### Crystals of four elements and their band gap and effective electron mass

Table entries give the band gap and effective electron mass for 6 crystals of four elements. These values come from PBE calculations carried out in CP2K. The structures were not relaxed at the level used here. They were relaxed beforehand with PBEsol. The mean atomic mass is not a calculated result. It follows directly from the chemical formula. With PBE, calculated band gaps are usually smaller than the measured values.

| crystal | structure | band gap (eV) | mean atomic mass (u) | electron mass (mₑ) |
|---|---|---|---|---|
| BaSrZr2O6 | Pmm2 | 3.24 | 50.3 | 0.56 |
| CaZr2PbO6 | P4mm | 2.91 | 52.6 | 0.49 |
| TaNb2AsO10 | P4mm | 0.91 | 43.0 | 0.37 |
| AlGa2In3N6 | P3m1 | 0.51 | 49.6 | 0.09 |
| Y2AlBN4 | Pm | 0.38 | 34.0 | 0.54 |
| Y3Sc2GaN6 | P3m1 | 0.30 | 42.5 | 0.25 |

Where the band gap is larger, the mean atomic mass is mostly higher too. The tendency does not hold for BaSrZr2O6 and CaZr2PbO6. Of the two, BaSrZr2O6 has the larger band gap, at 3.24 eV compared with 2.91 eV. Its mean atomic mass, however, is lower: 50.3 u compared with 52.6 u. Averaged over the 3 crystals that contain oxygen, the band gap is 2.35 eV. The remaining crystals average 0.40 eV.